# Calculated formation energy, density and volume per atom of crystals of space group C2/m that contain sulfur

For 16 crystals of space group C2/m that contain sulfur, the formation energy, density and volume per atom were calculated with rVV10, using the unnamed plane-wave code. The results are collected in the following table. The mean atomic mass was not a result of the calculations. It followed directly from the formula.

```
crystal     formation energy (eV/atom)  mean atomic mass (u)  density (g/cm³)  volume per atom (Å³)
Bi4Sb2Te8S                       -0.22                   142            6.861                34.405
NiSbS3                           -0.22                    55            4.542                20.228
SiSI2                            -0.24                    78            4.041                32.253
SbS2                             -0.33                    62            4.231                24.319
Ga2SeS4                          -0.51                    50            3.602                22.828
CrPS4                            -0.55                    35            2.847                20.529
Nb2Sn3S10                        -0.73                    58            4.125                23.151
HfSn2Se2S4                       -0.74                    78            5.218                24.828
TiPtSe2S2                        -0.74                    78            6.003                21.440
TiPtS4                           -0.88                    62            5.197                19.765
TaMo2S6                          -0.93                    63            5.373                19.409
NbMoS4                           -1.06                    53            4.545                19.308
HfTaNb2S8                        -1.27                    67            5.404                20.531
Ti2TaS6                          -1.36                    52            4.384                19.739
Zr2TaS6                          -1.49                    62            4.681                21.904
ZrTiS4                           -1.55                    45            3.463                21.367
```

As a tendency, the density increased along with the mean atomic mass across the table. One exception was SiSI2: its mean atomic mass was higher than that of TiPtS4 (78 u against 62 u), yet its density, 4.041 g/cm³, was lower than the 5.197 g/cm³ of TiPtS4. The heavier atoms of SiSI2 did not make it the denser crystal. Its volume per atom was 32.253 Å³, while that of TiPtS4 was 19.765 Å³, and this difference in volume more than made up for the difference in mass. The values of the density spanned the range between CrPS4, with 2.847 g/cm³, and Bi4Sb2Te8S, with 6.861 g/cm³.